Table of electron affinity, minimum direct gap and ionisation energy for films with (010) faces that contain chlorine

Each row of the table is one of 9 films with (010) faces that contain chlorine, with its electron affinity, minimum direct gap and ionisation energy as obtained from HSE06@PBE calculations in GPAW. The calculations start from structures that were relaxed earlier with PBEsol.

```
crystal             crystal structure                               film  electron affinity (eV)  minimum direct gap (eV)  ionisation energy (eV)
KClO3(010)                          –              8 Å, O at the surface                     1.0                      6.8                   7.748
Li5BrCl4(010)                    Immm                             10.3 Å                     1.0                      6.0                   7.011
K4NaCl5(010)                     Immm                              6.2 Å                     1.1                      6.1                   7.229
SrCl2(010)                       Pnnm                              6.6 Å                     2.1                      6.5                   8.567
Zr3Si3N6Cl2F4(010)                  –             7 Å, Cl at the surface                     2.5                      4.3                   6.737
K3Se2Cl3O7(010)                     –             8 Å, Se at the surface                     2.9                      3.5                   6.475
ZnCl2(010)                     Pna2_1                              7.8 Å                     3.4                      5.3                   8.643
AgBi2S3Cl(010)                 P2_1/m                              6.0 Å                     4.2                      1.9                   6.090
Si3GeCl(010)                        –  13 Å, H-capped, Cl at the surface                     4.9                      1.2                   6.035
```

At 8.643 eV, the ionisation energy of ZnCl2(010) is the highest in this set, while Si3GeCl(010) has the lowest ionisation energy, 6.035 eV. In this table, a larger minimum direct gap mostly goes along with a higher ionisation energy. One exception is KClO3(010) compared with ZnCl2(010): its minimum direct gap is larger, 6.8 eV against 5.3 eV, but its ionisation energy of 7.748 eV is lower than the 8.643 eV of ZnCl2(010).